Each row is one of 6 films with (10-10) faces. The columns hold band gap and surface energy. The values come from PBE+D3 calculations run in SIESTA.

\begin{tabular}{lrrrr}
\hline
crystal & crystal structure & film & band gap (eV) & surface energy (J/m²) \\
\hline
InCuO2(10-10) & R-3m & 4.8 Å & 0.0 & 1.62 \\
InN(10-10) & wurtzite & 6.1 Å & 0.8 & 1.34 \\
ZnO(10-10) & wurtzite & 5.6 Å & 1.5 & 1.29 \\
Sn3N4(10-10) & P6\_3/m & 7.6 Å & 0.0 & 1.26 \\
ZnTe(10-10) & wurtzite & 11.3 Å & 1.9 & 0.41 \\
CuI(10-10) & wurtzite & 3.7 Å & 2.3 & 0.31 \\
\hline
\end{tabular}

The surface energy ranges from 0.31 J/m² for CuI(10-10) to 1.62 J/m² for InCuO2(10-10). A larger band gap tends to go with a lower surface energy. InN(10-10) and Sn3N4(10-10) are one exception to this. The band gap of InN(10-10) is larger (0.8 eV against 0.0 eV). Its surface energy is higher (1.34 J/m² against 1.26 J/m²).